# Table of net spin moments per atom for crystals of space group P-3m1 that contain fluorine

We calculated the net spin moments per atom of 10 crystals of space group P-3m1 that contain fluorine with r2SCAN, using VASP 6.6.1, and list them in the following table. Lattice parameters and atomic positions were fixed at the values from a PBE+U relaxation. The mean atomic mass is not a calculated result but follows from the chemical formula.

| crystal | mean atomic mass (u) | net moment per atom (μB) |
|---|---|---|
| Na2CoO2F | 25.98 | 0.000 |
| K3LiMn2F8 | 27.58 | 0.714 |
| K9TiFe2F18 | 28.45 | 0.303 |
| Fe2CoF9 | 28.47 | 0.000 |
| FeNi2F9 | 28.68 | 0.000 |
| CoCu2F6 | 33.33 | 0.556 |
| Rb3NaNi2F8 | 39.20 | 0.286 |
| Ti2MnAg6F18 | 42.22 | 0.111 |
| Cs2LiFeF6 | 44.26 | 0.500 |
| Cs2FeCuF6 | 49.92 | 0.500 |

The mean atomic mass of K9TiFe2F18 (28.45 u) is close to that of Fe2CoF9 (28.47 u), yet their net spin moment per atom values differ clearly (0.303 μB and 0.000 μB). Compared across the table, mean atomic mass and net spin moment per atom follow no evident pattern.